Degree of spin polarisation near the Fermi level and maximum atomic spin moment of crystals that contain selenium

For 12 crystals that contain selenium, the table gives the degree of spin polarisation near the Fermi level and maximum atomic spin moment. These values come from calculations with r2SCAN, carried out in VASP. The structures used here were not relaxed with the same method. They had been relaxed earlier with rev-vdW-DF2. The column for mean atomic mass is determined by the formula alone, not by the calculations.

| crystal | structure | degree of spin polarisation (%) | max. spin moment of an atom (μB) | mean atomic mass (u) |
|---|---|---|---|---|
| CrPSe3 | C2/m | 5 | 3.0 | 63.98 |
| NbFeSe4 | P2/m | 9 | 2.3 | 77.44 |
| MnFeSe2 | P-4m2 | 11 | 2.7 | 67.18 |
| CrTl2Co3Se4 | P-4m2 | 18 | 3.0 | 95.34 |
| CrPtSe4 | P2/m | 19 | 3.0 | 93.83 |
| VMoTeSe3 | P3m1 | 28 | 1.2 | 85.23 |
| Fe2TeSe | P4mm | 34 | 2.5 | 79.57 |
| Mn2TeSe | P4mm | 39 | 2.5 | 79.11 |
| Re2Te3Se | P3m1 | 66 | 1.0 | 139.03 |
| ReMoSeS3 | P3m1 | 66 | 0.8 | 76.22 |
| VPtSnSe6 | P3m1 | 74 | 1.7 | 93.17 |
| ReWSe4 | P-6m2 | 87 | 0.9 | 114.32 |

Of all the crystals listed, ReWSe4 has the highest degree of spin polarisation near the Fermi level (87 %) and CrPSe3 the lowest (5 %). As a rule, though not a strict one, the crystals with a higher degree of spin polarisation near the Fermi level are those with a smaller maximum atomic spin moment. The tendency does not always hold. For CrPtSe4 the degree of spin polarisation near the Fermi level is 19 %, for NbFeSe4 it is 9 %. The maximum atomic spin moment of CrPtSe4 is 3.0 μB, which is larger than the 2.3 μB of NbFeSe4.